### Films with (100) faces compared by mean nearest-neighbour distance, ionisation energy, minimum direct gap and electron affinity

The table lists the mean nearest-neighbour distance, ionisation energy, minimum direct gap and electron affinity of 9 films with (100) faces, calculated with LDA in SIESTA.

```
crystal         crystal structure                    film  mean nearest-neighbour distance (Å)  ionisation energy (eV)  minimum direct gap (eV)  electron affinity (eV)
SnPbTeSe(100)              P4/nmm                   8.8 Å                                2.907                    4.55                     0.64                   4.075
Pb2SeS(100)                P4/nmm                   8.6 Å                                2.797                    4.69                     1.07                   3.746
Cd2TeSe(100)               Pmn2_1                   4.5 Å                                2.616                    5.76                     2.10                   3.657
AlGaInAs3(100)                  –  8 Å, As at the surface                                2.472                    5.13                     1.21                   4.117
SnO2(100)                  rutile                   7.1 Å                                2.037                    8.06                     1.55                   6.696
HfO2(100)                P4_2/nmc                   8.8 Å                                2.034                    5.31                     3.36                   1.968
Ga2O3(100)                   C2/m                  11.9 Å                                1.857                    7.36                     2.28                   5.093
TiO2(100)                  rutile                   4.6 Å                                1.809                    8.17                     3.33                   4.842
ZnSiO3(100)                  C2/m                  11.8 Å                                1.801                    6.80                     1.74                   5.054
```

The mean nearest-neighbour distance ranges from 1.801 Å for ZnSiO3(100) to 2.907 Å for SnPbTeSe(100). Where the ionisation energy is higher, the mean nearest-neighbour distance tends to be smaller. Compare SnO2(100) and ZnSiO3(100): SnO2(100) has the higher ionisation energy (8.06 eV, 6.80 eV), but the larger mean nearest-neighbour distance (2.037 Å, 1.801 Å).